Calculated minimum direct gaps for crystals that contain strontium

What you see in the table are the minimum direct gaps of 16 crystals that contain strontium, calculated with PBE using FLEUR. Before any of this, the structures had already been relaxed with PBEsol. We didn't compute the mean atomic mass. It is set by the formula of each crystal.

```
crystal                    mean atomic mass (u)  minimum direct gap (eV)
SrZn2As2 (P-3m1)                           73.6                     0.37
Sr2HfO4 (I4/mmm)                           59.7                     3.80
Sr2TiBr2N2 (I4/mmm)                        58.7                     0.46
Sr2ZrPbO6 (Fm-3m)                          57.0                     2.82
CsSrF3 (R-3c)                              55.5                     6.63
Sr2ZrHfO6 (P4/mmm)                         54.1                     3.74
Sr2ZrHfO6 (I4/m)                           54.1                     3.98
BaSrZr2O6 (Fm-3m)                          50.3                     3.31
Sr2HN (R-3m)                               47.6                     1.86
SrZrO3 (cubic perovskite)                  45.4                     3.66
BaSrTi2O6 (R3m)                            41.7                     2.15
Sr3ReH7 (P6_3/mmc)                         41.5                     0.97
Sr2TiO4 (I4/mmm)                           41.0                     2.19
Sr2ScNbO6 (P4/mmm)                         40.9                     0.96
SrCa2F6 (I4/mmm)                           31.3                     7.31
SrH2 (fluorite)                            29.9                     2.84
```

If you scan the minimum direct gap column, the top value belongs to SrCa2F6 with 7.31 eV and the bottom value to SrZn2As2 with 0.37 eV. Sorting by mean atomic mass tells you little about the minimum direct gap. The two don't follow each other in any obvious way in this set. Sr2HfO4 (59.7 u) and Sr2TiBr2N2 (58.7 u) are close in mean atomic mass. In minimum direct gap they are clearly apart, at 3.80 eV and 0.46 eV.